Calculated maximum zone-centre phonon frequency without LO shift, density of states near the Fermi level and mean nearest-neighbour distance for crystals of space group P-3m1 that contain tin

The table below lists the maximum zone-centre phonon frequency without LO shift, density of states near the Fermi level and mean nearest-neighbour distance of 12 crystals of space group P-3m1 that contain tin, all calculated with PBE in VASP.

\begin{tabular}{lrrr}
\hline
crystal & max. phonon at Γ, no LO shift (cm⁻¹) & DOS within 0.2 eV of the Fermi level (states/eV per atom) & mean nearest-neighbour distance (Å) \\
\hline
CuAgSn2 & 182 & 0.4 & 2.7255 \\
CuAuSn2 & 192 & 0.3 & 2.7192 \\
SiSn & 368 & 0.3 & 2.5723 \\
Cd2SnSe3 & 155 & 0.1 & 2.9062 \\
NiAgSn2 & 194 & 0.4 & 2.6662 \\
Ag2Sn3 & 121 & 0.4 & 2.9171 \\
CuAg3Sn4 & 189 & 0.4 & 2.7676 \\
ZnPtSn2 & 205 & 0.4 & 2.7008 \\
CuPtSn2 & 205 & 0.4 & 2.7056 \\
InAuSn2 & 124 & 0.4 & 2.9278 \\
CuAu3Sn4 & 197 & 0.4 & 2.7627 \\
LiNiSn2 & 340 & 0.5 & 2.6439 \\
\hline
\end{tabular}

InAuSn2 has the largest mean nearest-neighbour distance in the table at 2.9278 Å, while SiSn has the smallest at 2.5723 Å. As a rough rule in this table, the maximum zone-centre phonon frequency without LO shift is lower for crystals whose mean nearest-neighbour distance is larger, although not every pair follows it. The trend breaks for CuPtSn2 relative to NiAgSn2, where a larger mean nearest-neighbour distance (2.7056 Å rather than 2.6662 Å) comes with a maximum zone-centre phonon frequency without LO shift that is higher, namely 205 cm⁻¹ rather than 194 cm⁻¹.